The table below gives the mean nearest-neighbour distance and formation energy of 10 crystals that contain sulfur, calculated with PET-MAD-S 1.6 in UPET.

| crystal | structure | mean nearest-neighbour distance (Å) | formation energy (eV/atom) |
|---|---|---|---|
| LiZnPS4 | I-4 | 2.1471 | −0.83 |
| Cd3TeS2 | C2/m | 2.7058 | −0.60 |
| Zn2CdSeS2 | Imm2 | 2.4016 | −0.90 |
| Cu3SbS4 | Pmm2 | 2.2930 | −0.25 |
| KLuS2 | R-3m | 2.8178 | −2.18 |
| Ta2SnPbS4 | P-6m2 | 2.5757 | −1.00 |
| ZnGa2S4 | Aem2 | 2.2721 | −0.91 |
| In2TeS | Fmmm | 2.8315 | −0.47 |
| Cs2TaAgS4 | Fddd | 2.6441 | −1.30 |
| Zn5SeS4 | Imm2 | 2.3449 | −0.99 |

The mean nearest-neighbour distance ranges from 2.1471 Å for LiZnPS4 up to 2.8315 Å for In2TeS. No clear relationship between the formation energy and the mean nearest-neighbour distance emerges from this table.